**A comparison of electron mean free path at 300 K, elastic constant C11, Debye temperature and formation energy across crystals of two elements**

For 9 crystals of two elements, the electron mean free path at 300 K, elastic constant C11, Debye temperature and formation energy were calculated with PBEsol, using the unnamed plane-wave code, and the results are collected in the following table.

| crystal | electron mean free path at 300 K (nm) | C11 (GPa) | elastic Debye temperature (K) | formation energy (eV/atom) |
|---|---|---|---|---|
| ZrZn2 (cubic Laves) | 1.78 | 196 | 365.3 | -0.314 |
| Ti2N (P-31m) | 2.26 | 379 | 662.0 | -1.408 |
| TaNb (CsCl type) | 3.19 | 273 | 258.0 | 0.001 |
| IrMo7 (Pm-3) | 3.38 | 539 | 441.2 | -0.025 |
| TiIr3 (I4/mmm) | 4.83 | 495 | 438.5 | -0.599 |
| LaCu2 (P6/mmm) | 6.47 | 118 | 204.4 | -0.168 |
| Al5Mo (R32) | 11.30 | 223 | 617.0 | -0.236 |
| VMo (CsCl type) | 12.27 | 413 | 412.1 | -0.128 |
| In2Ir (P4/mmm) | 16.41 | 179 | 246.5 | -0.105 |

The Debye temperature ranges from 204.4 K for LaCu2 to 662.0 K for Ti2N. As a rule, though with some exceptions, the crystals with a higher elastic constant C11 are also those with a higher Debye temperature. VMo departs from this tendency. Its elastic constant C11 is higher than that of Al5Mo (413 GPa against 223 GPa), yet its Debye temperature is lower (412.1 K against 617.0 K).